Listed here are 7 crystals with the zinc-blende structure with their lattice parameter a and Fermi velocity. The values come from calculations with PBE+D3(BJ), run in CP2K. Unlike the other columns, the mean atomic mass requires no calculation beyond the formula.

| crystal | a (Å) | mean Fermi velocity (×10⁵ m/s) | mean atomic mass (u) |
|---|---|---|---|
| NaS | 6.2374 | 1.20 | 27.5 |
| CaSi | 6.7311 | 1.31 | 34.1 |
| GaS | 5.8366 | 3.86 | 50.9 |
| AgS | 5.6317 | 4.75 | 70.0 |
| AgSe | 5.8970 | 5.02 | 93.4 |
| AgTe | 6.2747 | 5.76 | 117.7 |
| BiSb | 7.0817 | 5.81 | 165.4 |

The order by mean atomic mass and the order by Fermi velocity coincide for every crystal in the table. Replacing one element by the next in its group raises the Fermi velocity at each step: AgS 4.75 ×10⁵ m/s, AgSe 5.02 ×10⁵ m/s, AgTe 5.76 ×10⁵ m/s. BiSb shows the highest Fermi velocity in the table (5.81 ×10⁵ m/s), while NaS shows the lowest (1.20 ×10⁵ m/s).